### Calculated density of states near the Fermi level and surface energy of films with (001) faces that contain silicon

The table below lists the calculated density of states near the Fermi level and surface energy of 7 films with (001) faces that contain silicon, obtained with LDA in CP2K 2026.2.

```
crystal,crystal structure,film,DOS within 0.2 eV of the Fermi level (states/eV per atom),surface energy (J/m²)
TiCoSi(001),Pnma,10.2 Å,1.03,3.19
TiSi(001),Pnma,10.0 Å,0.81,2.87
VSi2(001),Fddd,6.2 Å,1.05,2.46
TiSi2(001),Fddd,6.4 Å,0.87,2.28
Co3Ni2Si10(001),C2/m,8.0 Å,0.49,2.22
TiSiGe(001),C2/c,8.7 Å,0.74,2.06
NiSi(001),P2_13,4.5 Å,0.41,1.29
```

Next, set surface energy against density of states near the Fermi level. On the whole, the crystals with a higher surface energy are those with a higher density of states near the Fermi level. TiCoSi(001) runs against this trend. Its surface energy is higher than that of VSi2(001) (3.19 J/m² against 2.46 J/m²), yet its density of states near the Fermi level is lower (1.03 states/eV per atom against 1.05 states/eV per atom). The 4 crystals that contain titanium have a mean density of states near the Fermi level of 0.86 states/eV per atom. The others average 0.65 states/eV per atom. The density of states near the Fermi level ranges from 0.41 states/eV per atom for NiSi(001) up to 1.05 states/eV per atom for VSi2(001).